## The longitudinal speed of sound, elastic constant C12, formation energy and Poisson's ratio of crystals that contain silicon

The table below lists the longitudinal speed of sound, elastic constant C12, formation energy and Poisson's ratio of 14 crystals that contain silicon, all calculated with PBE in the unnamed code.

| crystal | structure | longitudinal speed of sound (km/s) | C12 (GPa) | formation energy (eV/atom) | Poisson's ratio |
|---|---|---|---|---|---|
| HfSiO4 | I4_1/amd | 7.20 | 60.48 | −3.14 | 0.29 |
| LuNbSi2O8 | I-4m2 | 7.57 | 54.58 | −2.86 | 0.29 |
| ZrHfSiGeO8 | I-4 | 7.09 | 180.51 | −2.78 | 0.32 |
| SiGeO4 | I-4 | 4.62 | −15.20 | −2.18 | 0.17 |
| La2Si3N4O3 | P-42_1m | 7.25 | 110.82 | −2.06 | 0.27 |
| Zn4SiGeSn2O12 | R3 | 6.97 | 148.75 | −1.60 | 0.30 |
| Hf2SiC | P4/mmm | 5.22 | 126.64 | −0.38 | 0.24 |
| MnSi2 | I4/mcm | 8.28 | 90.89 | −0.25 | 0.24 |
| ZnSiAs2 | I-42d | 5.21 | 45.24 | −0.20 | 0.24 |
| NbSiC2 | P3m1 | 7.76 | 100.58 | 0.00 | 0.33 |
| Ta2SiC | P4/mmm | 5.57 | 196.37 | 0.09 | 0.27 |
| Si4GeSn | P3m1 | 6.13 | 36.68 | 0.11 | 0.22 |
| Si5C | P3m1 | 8.54 | 50.69 | 0.27 | 0.24 |
| W2SiC | P4/mmm | 5.20 | 276.13 | 0.84 | 0.36 |

The elastic constant C12 is highest for W2SiC (276.13 GPa) and lowest for SiGeO4 (−15.20 GPa). The elastic constant C12 and the Poisson's ratio largely go together in this set: a higher elastic constant C12 usually comes with a higher Poisson's ratio.

The trend does not hold for Hf2SiC and LuNbSi2O8. Although the elastic constant C12 of Hf2SiC is higher (126.64 GPa versus 54.58 GPa), its Poisson's ratio (0.24) is lower than that of LuNbSi2O8 (0.29). The 5 crystals that contain carbon have a mean elastic constant C12 of 150.08 GPa, compared with 79.19 GPa for the rest.